### Comparison of point defects in crystals that contain phosphorus by calculated defect formation energy and maximum atomic spin moment

The defect formation energy and maximum atomic spin moment of 8 point defects in crystals that contain phosphorus are listed in the table below. All values were calculated with r2SCAN in VASP 6.6.1.

| crystal | crystal structure | defect | defect formation energy (eV) | max. spin moment of an atom (μB) |
|---|---|---|---|---|
| SiP | – | Si-on-P antisite (site 1 of 3), sheet, cell of 36 atoms | 2.393 | 0.263 |
| AlGa3P2N2 | Cm | Al vacancy, cell of 31 atoms | 4.389 | 0.306 |
| Al3GaInP5 | R3m | P vacancy (site 2 of 5), cell of 29 atoms | 4.730 | 0.075 |
| AlInP2 | P-4m2 | P vacancy (next to 4 Al), cell of 31 atoms | 4.655 | 0.054 |
| Na3InP2O8 | C2/m | Na vacancy (6-fold site), cell of 41 atoms | 5.252 | 0.089 |
| K2PO3F | Pnma | K vacancy (8-fold site), cell of 27 atoms | 5.159 | 0.139 |
| ZrFe4P2 | P4_2/mnm | Fe vacancy, cell of 27 atoms | 1.071 | 2.578 |
| CuAgPO4 | P2_1/c | Ag-on-P antisite, cell of 28 atoms | 9.741 | 0.013 |

Across the table, a higher defect formation energy mostly coincides with a smaller maximum atomic spin moment. An exception to this tendency is provided by the Na vacancy in Na3InP2O8 and the P vacancy in AlInP2: the Na vacancy in Na3InP2O8 has the higher defect formation energy of the two (5.252 eV against 4.655 eV), yet its maximum atomic spin moment (0.089 μB) is larger than that of the P vacancy in AlInP2 (0.054 μB). The defect formation energy is highest for the Ag-on-P antisite in CuAgPO4 (9.741 eV) and lowest for the Fe vacancy in ZrFe4P2 (1.071 eV). A mean defect formation energy of 6.717 eV is obtained for the 3 crystals that contain oxygen, and one of 3.448 eV for the rest. The energies reported are those of neutral defects, for which atoms are exchanged with the pure elements.